### Crystals that contain antimony: refractive index and mean nearest-neighbour distance

The table below lists the refractive index and mean nearest-neighbour distance of 7 crystals that contain antimony, calculated with PBEsol in Quantum ESPRESSO.

| crystal | structure | long-wavelength refractive index | mean nearest-neighbour distance (Å) |
|---|---|---|---|
| KSbS2 | C2/c | 2.449 | 2.62 |
| TaSbO5 | Pm | 2.166 | 1.92 |
| SrCa2Sb2 | P-3m1 | 2.879 | 3.16 |
| BiSbO4 | C2/c | 2.390 | 2.02 |
| Cs3Sb2Cl9 | P321 | 1.939 | 2.82 |
| SbO2 | C2/c | 2.355 | 2.01 |
| B12SbP | R3m | 2.819 | 1.79 |

SrCa2Sb2 came out with the highest refractive index, 2.879, while Cs3Sb2Cl9 had the lowest refractive index, 1.939. The refractive index did not follow the mean nearest-neighbour distance in any clear way here.